## Table of outward shift of the neighbours, defect formation energy and maximum shift of a host atom for point defects in crystals that contain tin

I calculated the outward shift of the neighbours, defect formation energy and maximum shift of a host atom of 8 point defects in crystals that contain tin with PET-OMat-S+D3(BJ), using UPET, and the values are collected in the table below.

| crystal | crystal structure | defect | mean outward shift of neighbours (Å) | defect formation energy (eV) | max. shift of a host atom (Å) |
|---|---|---|---|---|---|
| SiSnC2 | P3m1 | Si vacancy (site 1 of 3), cell of 35 atoms | 0.3 | 6.9 | 0.495 |
| CdCu2SnSe4 | I-42m | Se-on-Cu antisite, cell of 32 atoms | 0.3 | 1.2 | 1.340 |
| SnSeS | P3m1 | Se vacancy, +0.8% biaxial strain in the (0001) plane, cell of 26 atoms | 0.3 | 1.7 | 0.256 |
| Ge5Sn3 | P3m1 | Sn-on-Ge antisite (site 3 of 5), cell of 32 atoms | 0.1 | 0.3 | 0.189 |
| TiSn2Se3S3 | P3m1 | Sn vacancy (site 1 of 2), cell of 35 atoms | 0.1 | 2.9 | 1.757 |
| TiSnSeS3 | P3m1 | Se-on-Ti antisite, cell of 24 atoms | 0.0 | 4.5 | 0.153 |
| SnSe2 | P6_3mc | Se vacancy (site 1 of 2), −3% biaxial strain in the (0001) plane, cell of 23 atoms | 0.0 | 1.4 | 0.637 |
| Ge3Sn3N8 | C2 | N vacancy (site 3 of 4), cell of 27 atoms | -0.1 | 1.7 | 0.291 |

Defect formation energy and maximum shift of a host atom don't seem to be connected here in any obvious way. I get the highest defect formation energy for the Si vacancy in SiSnC2 (6.9 eV) and the lowest defect formation energy for the Sn-on-Ge antisite in Ge5Sn3 (0.3 eV). For the defect energies, atoms are exchanged with the pure elements, and the defects carry no charge.